**Density of states near the Fermi level and volume per atom in crystals of two elements, computed values**

Below are density of states near the Fermi level and volume per atom for 10 crystals of two elements. All numbers come from RPBE calculations run in SIESTA 5.4.2.

\begin{tabular}{lrrr}
\hline
crystal & structure & DOS within 0.2 eV of the Fermi level (states/eV per atom) & volume per atom (Å³) \\
\hline
TaN & WC type & 0.0 & 11.08 \\
Si5C & P3m1 & 0.1 & 17.32 \\
Si4C & R-3m & 0.1 & 16.61 \\
NbN & WC type & 0.1 & 11.12 \\
GaBi & zinc blende & 0.1 & 35.50 \\
TiSi & rock salt & 0.3 & 16.94 \\
NbIr3 & Cu3Au type & 0.4 & 15.22 \\
TiAl2 & Cmmm & 0.4 & 16.19 \\
TiAl2 & P-3m1 & 1.0 & 16.94 \\
TaV2 & cubic Laves & 1.4 & 15.49 \\
\hline
\end{tabular}

Here the volume per atom gives no useful hint about the density of states near the Fermi level. At 35.50 Å³, the volume per atom of GaBi is the largest in the set, while TaN sits at the bottom with 11.08 Å³.